Below are r2SCAN results for 10 crystals of space group P4/mmm. The calculations were run in the unnamed plane-wave code and give the volume per atom and Fermi velocity of each crystal.

```json
[
  {"crystal": "TiNbRu2", "volume per atom (Å³)": 15.04, "mean Fermi velocity (×10⁵ m/s)": 3.70},
  {"crystal": "TiAl2W", "volume per atom (Å³)": 15.59, "mean Fermi velocity (×10⁵ m/s)": 3.44},
  {"crystal": "Zr2TiIn", "volume per atom (Å³)": 21.38, "mean Fermi velocity (×10⁵ m/s)": 2.96},
  {"crystal": "In2Ir", "volume per atom (Å³)": 20.38, "mean Fermi velocity (×10⁵ m/s)": 8.61},
  {"crystal": "Al3Ag", "volume per atom (Å³)": 16.25, "mean Fermi velocity (×10⁵ m/s)": 11.78},
  {"crystal": "TiAgIr2", "volume per atom (Å³)": 14.88, "mean Fermi velocity (×10⁵ m/s)": 3.13},
  {"crystal": "NbGaCo2", "volume per atom (Å³)": 12.67, "mean Fermi velocity (×10⁵ m/s)": 4.28},
  {"crystal": "PtRhIr2", "volume per atom (Å³)": 14.69, "mean Fermi velocity (×10⁵ m/s)": 4.85},
  {"crystal": "PtIr", "volume per atom (Å³)": 14.73, "mean Fermi velocity (×10⁵ m/s)": 4.66},
  {"crystal": "RuMo", "volume per atom (Å³)": 14.57, "mean Fermi velocity (×10⁵ m/s)": 6.16}
]
```

No clear trend links the Fermi velocity to the volume per atom here. The volume per atom of Zr2TiIn is the largest in this set, at 21.38 Å³. At the other end, NbGaCo2 has a volume per atom of 12.67 Å³.